**Density of states near the Fermi level, mean nearest-neighbour distance, density and formation energy of crystals that contain strontium: Calculated Values**

This table covers 9 crystals that contain strontium. Their density of states near the Fermi level, mean nearest-neighbour distance, density and formation energy come from PBE calculations run in GPAW 26.7.0.

```
crystal     structure  DOS within 0.2 eV of the Fermi level (states/eV per atom)  mean nearest-neighbour distance (Å)  density (g/cm³)  formation energy (eV/atom)
SrZrGaSb         Amm2                                                        0.6                               2.9150             5.57                      −0.436
SrCdP           P-6m2                                                        0.6                               2.8653             4.92                      −0.557
Sr2RuS2O2        Imm2                                                        0.4                               2.3173             4.76                      −1.527
SrZrSi2Ge2       Imm2                                                        0.4                               2.6108             4.88                      −0.286
Sr2VO4         I4/mmm                                                        0.3                               2.1150             5.12                      −2.720
SrZrCu4Si4       P4mm                                                        0.3                               2.4909             5.63                      −0.332
Sr2NbRuO6      P4/mmm                                                        0.2                               2.1341             5.98                      −2.389
SrAlP          P4/nmm                                                        0.2                               2.5281             2.96                      −0.642
Sr2TaVO6       P4/mmm                                                        0.2                               2.1546             6.51                      −2.842
```

Where the mean nearest-neighbour distance is larger, the formation energy is usually higher too. Compare SrZrGaSb with SrZrSi2Ge2: the mean nearest-neighbour distance is 2.9150 Å against 2.6108 Å, while the formation energy is −0.436 eV/atom against −0.286 eV/atom, so SrZrGaSb has the lower formation energy despite the larger mean nearest-neighbour distance. SrZrGaSb has the largest mean nearest-neighbour distance, 2.9150 Å, while Sr2VO4 has the smallest, 2.1150 Å.